The table lists density of states near the Fermi level and formation energy for 10 crystals of space group P3m1. All values were calculated with r2SCAN+rVV10 in the unnamed code.

| crystal | DOS within 0.2 eV of the Fermi level (states/eV per atom) | formation energy (eV/atom) |
|---|---|---|
| Al3GaSbN3 | 0.13 | -1.05 |
| LiNiSO | 0.54 | -1.03 |
| ZrWSe4 | 0.30 | -0.87 |
| HfNbW2N4 | 0.45 | -0.82 |
| HfCuN2 | 0.87 | -0.79 |
| V3RuCN3 | 0.57 | -0.77 |
| NbWTeSe3 | 0.54 | -0.64 |
| WSnS4 | 0.22 | -0.54 |
| Zr2TaSiC4 | 0.38 | -0.17 |
| TiSi3SnC3 | 0.21 | 0.29 |

Of the crystals in the table, TiSi3SnC3 has the highest formation energy, at 0.29 eV/atom. The lowest formation energy belongs to Al3GaSbN3, at -1.05 eV/atom. Sorting the table by the density of states near the Fermi level does not bring the formation energies into any clear order. Split the table by whether the crystals contain carbon. The 3 that do have a mean formation energy of -0.22 eV/atom. The others have a mean of -0.82 eV/atom.